### Calculated densities of states near the Fermi level of crystals that contain oxygen

The table lists the densities of states near the Fermi level of 13 crystals that contain oxygen, calculated with LDA+U in VASP 6.6.1. Structural relaxation preceded these calculations and was performed with r2SCAN. The mean atomic mass given in the table derives from the formula alone.

```
crystal    structure  mean atomic mass (u)  DOS within 0.2 eV of the Fermi level (states/eV per atom)
ZnCdO2        P4/mmm                    52                                                       0.12
Cu2SnO3         Imm2                    49                                                       0.14
Ca2TiVO6      P4/mmm                    27                                                       0.16
Sr2WMoO6       Fm-3m                    55                                                       0.17
Sr2FeWO6       Fm-3m                    51                                                       0.17
Sr2TiNbO6     P4/mmm                    41                                                       0.19
TiVPb2O6      P4/mmm                    61                                                       0.25
SrCaTa2O6       Imm2                    59                                                       0.27
SrCaNb2O6       Imm2                    41                                                       0.29
Sr2TiRuO6     P4/mmm                    42                                                       0.39
Sr2CoWO6       Fm-3m                    51                                                       0.43
HfVO4           R-3m                    49                                                       0.44
SrCaRu2O6       Imm2                    43                                                       0.84
```

For these crystals, the density of states near the Fermi level and the mean atomic mass appear unrelated. The density of states near the Fermi level ranges from 0.12 states/eV per atom for ZnCdO2 to 0.84 states/eV per atom for SrCaRu2O6. Whether each of these crystals can be prepared is not determined by such calculations. Some are known only as theoretical structures.